## Crystals that contain zinc: minimum optical phonon frequency and bulk modulus

Listed here are 13 crystals that contain zinc together with their minimum optical phonon frequency and bulk modulus, each value having been calculated at the MACE-MPA-0 level in MACE 0.3.16.

```
crystal       structure  min. optical phonon at Γ (cm⁻¹)  bulk modulus (GPa)
Zn3Cd2Se4S          R3m                            27.55                  51
Mg5ZnSe6           C2/m                            54.69                  63
Li4ZnRh2Pb          R3m                            57.07                  66
ZrZn2       cubic Laves                            92.84                  97
Zn4SiGeO8           I-4                            92.81                 123
Zn4Ga2O7       P6_3/mmc                            25.32                 147
MgSc4ZnO8         F-43m                           114.63                 149
Mg3ZnSn2O8         R-3m                           137.27                 150
Mg4ZnO5          I4/mmm                           125.43                 153
Mg5Zn2O7           C2/m                           140.21                 157
ZnSnO3              R32                            85.55                 157
Mg3ZnGe2O8         R-3m                           127.51                 158
ZnNi3C            Pm-3m                           106.57                 181
```

As a rule, those crystals whose minimum optical phonon frequency is higher also have a bulk modulus that is higher. Not every pair follows the trend. Mg3ZnSn2O8, whose minimum optical phonon frequency is higher than that of ZnNi3C (137.27 cm⁻¹ versus 106.57 cm⁻¹), has a bulk modulus of 150 GPa, which is lower than the 181 GPa found for ZnNi3C.